**Films with (11-20) faces and their mean nearest-neighbour distance, surface energy and band gap**

This covers 8 films with (11-20) faces. For each one the table gives mean nearest-neighbour distance, surface energy and band gap, calculated with AM05 in SIESTA.

```json
[
  {"crystal": "Ca2SbBr(11-20)", "crystal structure": "P-6m2", "film": "10.6 Å", "mean nearest-neighbour distance (Å)": 3.038, "surface energy (J/m²)": 0.1, "band gap (eV)": 1.3},
  {"crystal": "CsClO3(11-20)", "crystal structure": "R3m", "film": "12.7 Å", "mean nearest-neighbour distance (Å)": 1.860, "surface energy (J/m²)": 0.1, "band gap (eV)": 4.9},
  {"crystal": "ZnTe(11-20)", "crystal structure": "wurtzite", "film": "8.6 Å", "mean nearest-neighbour distance (Å)": 2.613, "surface energy (J/m²)": 0.3, "band gap (eV)": 2.3},
  {"crystal": "NaBiSeS(11-20)", "crystal structure": "R3m", "film": "4.1 Å", "mean nearest-neighbour distance (Å)": 2.635, "surface energy (J/m²)": 0.3, "band gap (eV)": 2.2},
  {"crystal": "CaMg(11-20)", "crystal structure": "R-3m", "film": "11.1 Å", "mean nearest-neighbour distance (Å)": 3.365, "surface energy (J/m²)": 0.7, "band gap (eV)": 0.0},
  {"crystal": "ZrHf(11-20)", "crystal structure": "WC type", "film": "6.3 Å", "mean nearest-neighbour distance (Å)": 2.979, "surface energy (J/m²)": 2.1, "band gap (eV)": 0.0},
  {"crystal": "TiRh(11-20)", "crystal structure": "R-3m", "film": "7.3 Å", "mean nearest-neighbour distance (Å)": 2.560, "surface energy (J/m²)": 2.2, "band gap (eV)": 0.0},
  {"crystal": "AlN(11-20)", "crystal structure": "wurtzite", "film": "9.4 Å", "mean nearest-neighbour distance (Å)": 1.852, "surface energy (J/m²)": 2.5, "band gap (eV)": 3.1}
]
```

CaMg(11-20) has the largest mean nearest-neighbour distance, at 3.365 Å. AlN(11-20) has the smallest, at 1.852 Å. If you sort by mean nearest-neighbour distance, the band gap mostly drops as you go. A larger mean nearest-neighbour distance tends to mean a smaller band gap. Ca2SbBr(11-20) and TiRh(11-20) go against this. Ca2SbBr(11-20) has the larger mean nearest-neighbour distance of the two (3.038 Å against 2.560 Å), but its band gap is larger: 1.3 eV against 0.0 eV.